Point defects in crystals that contain bismuth: defect formation energy, maximum shift of a host atom and outward shift of the neighbours

The table below lists the defect formation energy, maximum shift of a host atom and outward shift of the neighbours of 9 point defects in crystals that contain bismuth, calculated with PET-OMat-S+D3(BJ) in UPET.

```
crystal	crystal structure	defect	defect formation energy (eV)	max. shift of a host atom (Å)	mean outward shift of neighbours (Å)
Bi3SbTe6	–	Bi vacancy (site 1 of 3), sheet, cell of 19 atoms	2.1	2.0	0.235
Cu3BiSe2ClO8	Pmmn	Cu vacancy (site 1 of 2), cell of 29 atoms	1.5	0.7	0.153
BiSbTe2Se	Cm	Se vacancy (3-fold site), cell of 29 atoms	1.8	0.6	-0.133
Bi4Te3S3	R3m	Te-on-Bi antisite (site 3 of 4), cell of 30 atoms	1.5	0.3	-0.087
AlInBiSb	R3m	Al-on-Sb antisite, cell of 28 atoms	1.7	0.2	-0.142
Bi4Te3Se3	R3m	Te vacancy (site 1 of 3), cell of 29 atoms	1.7	0.2	-0.147
BiSbTe3	–	Te-on-Bi antisite, sheet, cell of 35 atoms	1.0	0.1	-0.087
Bi4Se3	R-3m	Se-on-Bi antisite (next to 3 Bi and 3 Se), cell of 28 atoms	-0.9	0.1	0.013
ZrCoBi	half-Heusler	Co vacancy, cell of 47 atoms	1.5	0.0	-0.035
```

At 2.0 Å, the maximum shift of a host atom of the Bi vacancy in Bi3SbTe6 is the largest listed, whereas that of the Co vacancy in ZrCoBi, at 0.0 Å, is the smallest. There is a broad tendency for the defect formation energy to follow the maximum shift of a host atom, so that a larger maximum shift of a host atom mostly comes with a higher defect formation energy. Not every pair follows it, however. For the Cu vacancy in Cu3BiSe2ClO8 the maximum shift of a host atom is 0.7 Å and for the Al-on-Sb antisite in AlInBiSb it is 0.2 Å, so the Cu vacancy in Cu3BiSe2ClO8 has the larger maximum shift of a host atom, but its defect formation energy of 1.5 eV is lower than the 1.7 eV found for the Al-on-Sb antisite in AlInBiSb. The defects are neutral, and their energies refer to atoms exchanged with the pure elements.